Debye temperature, elastic constant C44 and lattice parameter a of crystals of space group P3m1 that contain selenium

For 11 crystals of space group P3m1 that contain selenium I computed the Debye temperature, elastic constant C44 and lattice parameter a with PET-OMAD-S. The calculations were carried out in UPET, and the table summarizes the results. The calculations do not indicate which of these crystals can be synthesized, and some of them are purely hypothetical.

| crystal | elastic Debye temperature (K) | C44 (GPa) | a (Å) |
|---|---|---|---|
| Zn3CdSeS3 | 286.05 | 22 | 3.891 |
| Be3Cd3Se5S | 259.49 | 19 | 3.894 |
| MgCd2SeS2 | 220.85 | 14 | 4.146 |
| CdSn2Se2S | 213.08 | 29 | 4.081 |
| BeCd2TeSe2 | 211.97 | 17 | 4.179 |
| CdSnPbSe3 | 200.79 | 30 | 4.166 |
| ZnCd2TeSe2 | 189.91 | 14 | 4.298 |
| Zn2HgTe2Se | 188.19 | 17 | 4.309 |
| Cd4TeSe2S | 180.08 | 13 | 4.325 |
| Cd2Hg2SeS3 | 171.28 | 12 | 4.180 |
| MgCdHgSe3 | 166.63 | 11 | 4.288 |

The lattice parameter a ranges from 3.891 Å for Zn3CdSeS3 to 4.325 Å for Cd4TeSe2S. As a rule, though not without exception, a crystal with a larger lattice parameter a has a lower Debye temperature here. I find a departure from this tendency in ZnCd2TeSe2 and Cd2Hg2SeS3. The lattice parameter a is 4.298 Å for ZnCd2TeSe2 and 4.180 Å for Cd2Hg2SeS3, so it is larger for ZnCd2TeSe2, yet the Debye temperature of ZnCd2TeSe2, 189.91 K, is higher than the 171.28 K of Cd2Hg2SeS3. I also find the opposite behaviour for Zn2HgTe2Se and MgCdHgSe3, where the larger lattice parameter a belongs to Zn2HgTe2Se (4.309 Å, compared with 4.288 Å for MgCdHgSe3) but the Debye temperature of Zn2HgTe2Se, 188.19 K, is higher than the 166.63 K obtained for MgCdHgSe3. The mean lattice parameter a is 4.278 Å among the 4 crystals that contain tellurium and 4.092 Å among those that do not.